## Band gaps of crystals that contain oxygen

Here we compare band gaps for 9 crystals that contain oxygen. The values come from calculations with M06-SX, run in VASP. All structures come from an earlier relaxation with r2SCAN. Unlike the other values, the mean atomic mass is not computed. It is read off the formula.

```
crystal,structure,band gap (eV),mean atomic mass (u)
Mg3SiO,Imma,0.00,23.4
Mg6Si2SO,C2/m,0.45,25.0
Ag3SeNO3,R3c,2.17,58.1
NbAlO4,I-4m2,3.68,30.6
NbInO4,I-4m2,3.93,45.3
Ge3Bi2O9,P6_3/m,4.88,55.7
LaInO3,R-3c,4.93,60.3
LaAlO3,R-3c,5.75,42.8
HfO2,P4_2/nmc,6.80,70.2
```

- The largest band gap belongs to HfO2 (6.80 eV). The smallest band gap belongs to Mg3SiO (0.00 eV).
- Band gap and mean atomic mass tend to move together. Where the band gap is larger, the mean atomic mass is mostly higher.
- Not every crystal fits. LaAlO3 has a larger band gap than Ag3SeNO3 (5.75 eV against 2.17 eV), but a lower mean atomic mass (42.8 u against 58.1 u).